The table lists net spin moments per atom for 11 crystals of space group Cmmm, calculated with r2SCAN+rVV10 in VASP. The underlying structures come from a prior relaxation with PBEsol. Mean atomic masses follow from the chemical formulas and are not results of the calculations.

| crystal | net moment per atom (μB) | mean atomic mass (u) |
|---|---|---|
| Fe2CoRh | 2.2 | 68 |
| Mn3Zn2Au | 1.9 | 82 |
| Fe2NiPt | 1.7 | 91 |
| NbVSe4 | 0.3 | 77 |
| HfTi2CrN4 | 0.2 | 48 |
| HfVO4 | 0.2 | 49 |
| TiTaO4 | 0.1 | 49 |
| La3Al2FeO9 | 0.1 | 45 |
| HfTi2VO8 | 0.1 | 38 |
| La3TiAl2O9 | 0.1 | 44 |
| La3Al2RuO9 | 0.0 | 48 |

Crystals with a higher mean atomic mass mostly have a larger net spin moment per atom. An exception: the mean atomic mass of La3Al2RuO9 is higher than that of HfTi2VO8 (48 u against 38 u), whereas its net spin moment per atom is smaller (0.0 μB against 0.1 μB). Of the crystals listed, 6 contain oxygen. Their mean net spin moment per atom is 0.1 μB, compared with 1.3 μB for the others.